### Defect formation energy and maximum gap near the Fermi level of scandium vacancies in crystals that contain oxygen, calculated values

For this sheet I ran PBEsol calculations in VASP on 11 scandium vacancies in crystals that contain oxygen. The table gives the resulting defect formation energy and maximum gap near the Fermi level.

```
crystal       crystal structure                                      defect  defect formation energy (eV)  max. gap near the Fermi level (eV)
ScAl3O6                      R3                Sc vacancy, cell of 39 atoms                         12.78                                 4.7
ScGaO3                      R32                Sc vacancy, cell of 39 atoms                         12.88                                 3.3
ScAlGa2O6                    R3                Sc vacancy, cell of 39 atoms                         12.99                                 3.2
Sc2SnPbO6                    R3  Sc vacancy (site 1 of 2), cell of 29 atoms                          9.70                                 1.1
Y2ScAlO6                    R-3                Sc vacancy, cell of 39 atoms                         12.99                                 4.3
ScBiSO2                   P-6m2                Sc vacancy, cell of 29 atoms                          9.74                                 2.0
LaSc2BiO6                    R3  Sc vacancy (site 2 of 2), cell of 29 atoms                         10.99                                 2.6
ScInCu2O4                 P-3m1                Sc vacancy, cell of 31 atoms                         11.10                                 0.3
Sc2Zn2GaInO8                 Cm  Sc vacancy (site 2 of 2), cell of 27 atoms                         11.61                                 1.7
MgScGaO4                    R3m                Sc vacancy, cell of 27 atoms                         13.68                                 2.7
YScO3                      C2/m                Sc vacancy, cell of 29 atoms                         11.79                                 2.8
```

In most cases, the crystal with the higher defect formation energy also has the larger maximum gap near the Fermi level. One counterexample is the Sc vacancy in MgScGaO4 compared with the Sc vacancy in ScAl3O6. Its defect formation energy is higher (13.68 eV versus 12.78 eV), while its maximum gap near the Fermi level is smaller (2.7 eV versus 4.7 eV). The maximum gap near the Fermi level is largest for the Sc vacancy in ScAl3O6, with 4.7 eV, and smallest for the Sc vacancy in ScInCu2O4, with 0.3 eV. The 3 crystals that contain aluminium have a mean maximum gap near the Fermi level of 4.1 eV. For the others the mean is 2.1 eV.

The defects are neutral, and their energies are for atoms exchanged with the pure elements.